## Crystals that contain sulfur: formation energy and mean nearest-neighbour distance

Listed in this table are 11 crystals that contain sulfur, together with their formation energy and mean nearest-neighbour distance. All values were calculated with LDA using GPAW.

| crystal | formation energy (eV/atom) | mean nearest-neighbour distance (Å) |
|---|---|---|
| SiS2 (I-42d) | −0.74 | 2.132 |
| IrPS (Pmn2_1) | −0.88 | 2.231 |
| VCu3Se2S2 (Cmm2) | −0.58 | 2.242 |
| SrNbSO2 (P4/mmm) | −2.59 | 2.248 |
| Zn3CdS4 (Cm) | −0.83 | 2.314 |
| Mg3Zn2Cd3S8 (Pm) | −1.04 | 2.367 |
| SnPbCS (P3m1) | 0.48 | 2.377 |
| WS2 (P6_3/mmc) | −1.05 | 2.385 |
| MgSc2S4 (spinel) | −1.95 | 2.447 |
| Mg3TeS2 (P3m1) | −1.24 | 2.471 |
| Cd2HgSeS2 (P3m1) | −0.51 | 2.520 |

Of the crystals in the table, SnPbCS has the highest formation energy, at 0.48 eV/atom, and SrNbSO2 the lowest, at −2.59 eV/atom. Within this set of crystals, the mean nearest-neighbour distance shows no evident dependence on the formation energy.